This memo covers 12 crystals of space group P6_3/mmc that contain lead. Their volume per atom, formation energy, minimum optical phonon frequency and maximum zone-centre phonon frequency without LO shift come from MACE-MPA-0 calculations run in MACE and are given in the table that follows.

| crystal | volume per atom (Å³) | formation energy (eV/atom) | min. optical phonon at Γ (cm⁻¹) | max. phonon at Γ, no LO shift (cm⁻¹) |
|---|---|---|---|---|
| KPbAs | 35.84 | -0.187 | -51 | 111 |
| ZnSiPb | 22.25 | 0.483 | -59 | 151 |
| InPb2N | 24.42 | 0.370 | 10 | 172 |
| LiSnPb | 26.95 | -0.101 | -26 | 191 |
| Fe2Pb | 16.07 | 0.576 | -58 | 194 |
| Mg2SiPb | 25.73 | 0.369 | -94 | 223 |
| LiSiPb | 21.70 | 0.143 | 36 | 264 |
| Li2SiPb | 22.91 | 0.135 | -92 | 331 |
| Li9Pb4 | 20.54 | -0.283 | 14 | 335 |
| Li2MgPb | 22.72 | -0.213 | -84 | 352 |
| GaPbO2 | 19.37 | -1.071 | -102 | 737 |
| Ba3Nb2PbO9 | 17.52 | -2.713 | -135 | 767 |

Of the crystals listed, Fe2Pb has the highest formation energy (0.576 eV/atom) and Ba3Nb2PbO9 has the lowest formation energy (-2.713 eV/atom). In most rows, a higher formation energy is paired with a lower maximum zone-centre phonon frequency without LO shift. Treat this as a tendency, not a rule. When Fe2Pb and KPbAs are compared, the tendency is reversed: Fe2Pb has the higher formation energy, 0.576 eV/atom against -0.187 eV/atom, yet its maximum zone-centre phonon frequency without LO shift is higher, 194 cm⁻¹ against 111 cm⁻¹. When reading the table, treat a negative phonon frequency as an imaginary frequency. This means the structure, as computed, is not stable in this form.